UPET calculations at the PET-OMAD-S level supplied the density, mean nearest-neighbour distance and formation energy of the 15 crystals of three elements collected here. The mean atomic mass is not a calculated result. It follows directly from the chemical formula.

| crystal | density (g/cm³) | mean atomic mass (u) | mean nearest-neighbour distance (Å) | formation energy (eV/atom) |
|---|---|---|---|---|
| CsK3H4 (Pm-3m) | 2.132 | 31.78 | 2.914 | −0.1859 |
| ScBN2 (Pna2_1) | 3.857 | 20.95 | 1.689 | −1.2954 |
| Ti3SiGe2 (P6_3/mmc) | 5.245 | 52.82 | 2.542 | −0.4880 |
| BaCuP (P6_3/mmc) | 5.694 | 77.28 | 2.692 | −0.7570 |
| Ti3Mo3Si5 (Cm) | 5.813 | 51.99 | 2.436 | −0.3775 |
| Al4RuMo (Cmmm) | 5.882 | 50.82 | 2.623 | −0.3719 |
| CuBiS2 (I-42d) | 5.956 | 84.16 | 2.392 | −0.2243 |
| Ti3InN4 (Pm-3m) | 6.402 | 39.31 | 2.168 | −1.2030 |
| Cu3SeC (Pmmm) | 7.071 | 56.32 | 2.060 | 0.5122 |
| ZrHfSi2 (Pmmm) | 7.812 | 81.47 | 2.717 | −0.5814 |
| Cu8SiGe3 (I4mm) | 7.939 | 62.86 | 2.412 | 0.0006 |
| LaPd2Sb2 (P4/nmm) | 8.875 | 119.05 | 2.781 | −0.8878 |
| TaNbRu6 (P4/mmm) | 12.799 | 110.03 | 2.721 | −0.1646 |
| Pt2Bi3Sb (P2_1) | 12.835 | 189.81 | 2.727 | −0.2959 |
| Ta5WN6 (Cm) | 14.580 | 97.72 | 2.072 | −1.1521 |

A higher mean atomic mass generally goes with a higher density here, although individual crystals may not follow it. One pair that goes against it is BaCuP and Ti3InN4. Although BaCuP has the higher mean atomic mass, 77.28 u compared with 39.31 u, its density of 5.694 g/cm³ is lower than the 6.402 g/cm³ of Ti3InN4. BaCuP is the less dense of the two even though its atoms are heavier. The reason is that they take up more room, 22.5 Å³ per atom against 10.2 Å³ for Ti3InN4. Density is mean atomic mass divided by volume per atom, so the larger volume outweighs the greater mass.